**Calculated Fermi velocity, formation energy and volume per atom of crystals that contain tantalum**

Calculations with PBEsol in GPAW 26.7.0 provided the Fermi velocity, formation energy and volume per atom of the 10 crystals that contain tantalum listed here. The mean atomic mass is derived from the composition and does not depend on the calculations.

```json
[
  {"crystal": "TaWC2", "structure": "R-3m", "mean atomic mass (u)": 97.2, "mean Fermi velocity (×10⁵ m/s)": 7.52, "formation energy (eV/atom)": -0.25, "volume per atom (Å³)": 10.587},
  {"crystal": "TaNbW2", "structure": "C2/m", "mean atomic mass (u)": 160.4, "mean Fermi velocity (×10⁵ m/s)": 6.58, "formation energy (eV/atom)": -0.07, "volume per atom (Å³)": 16.459},
  {"crystal": "TaAlCuAg", "structure": "P4mm", "mean atomic mass (u)": 94.8, "mean Fermi velocity (×10⁵ m/s)": 6.44, "formation energy (eV/atom)": -0.08, "volume per atom (Å³)": 15.000},
  {"crystal": "Ta2WMo", "structure": "Immm", "mean atomic mass (u)": 160.4, "mean Fermi velocity (×10⁵ m/s)": 5.96, "formation energy (eV/atom)": -0.08, "volume per atom (Å³)": 16.434},
  {"crystal": "TiTaW2", "structure": "P4mm", "mean atomic mass (u)": 149.1, "mean Fermi velocity (×10⁵ m/s)": 4.36, "formation energy (eV/atom)": -0.02, "volume per atom (Å³)": 16.175},
  {"crystal": "TaNbC", "structure": "R3m", "mean atomic mass (u)": 95.3, "mean Fermi velocity (×10⁵ m/s)": 3.76, "formation energy (eV/atom)": -0.50, "volume per atom (Å³)": 13.791},
  {"crystal": "TaGe2Pb", "structure": "Pmm2", "mean atomic mass (u)": 133.4, "mean Fermi velocity (×10⁵ m/s)": 3.57, "formation energy (eV/atom)": 0.65, "volume per atom (Å³)": 25.079},
  {"crystal": "TaVSi2", "structure": "R-3m", "mean atomic mass (u)": 72.0, "mean Fermi velocity (×10⁵ m/s)": 3.57, "formation energy (eV/atom)": -0.06, "volume per atom (Å³)": 15.415},
  {"crystal": "TaAlAgRu", "structure": "I-4m2", "mean atomic mass (u)": 104.2, "mean Fermi velocity (×10⁵ m/s)": 3.20, "formation energy (eV/atom)": 0.01, "volume per atom (Å³)": 15.490},
  {"crystal": "Ta2HgMo", "structure": "Heusler", "mean atomic mass (u)": 164.6, "mean Fermi velocity (×10⁵ m/s)": 2.81, "formation energy (eV/atom)": 0.27, "volume per atom (Å³)": 17.503}
]
```

The volume per atom and the formation energy tend to rise together: a larger volume per atom usually comes with a higher formation energy. The tendency fails for TaNbW2 and TaAlAgRu. Although TaNbW2 has the larger volume per atom, 16.459 Å³ against 15.490 Å³, its formation energy of -0.07 eV/atom is lower than the 0.01 eV/atom of TaAlAgRu. TaGe2Pb shows the largest volume per atom in the table, 25.079 Å³, while TaWC2 shows the smallest, 10.587 Å³.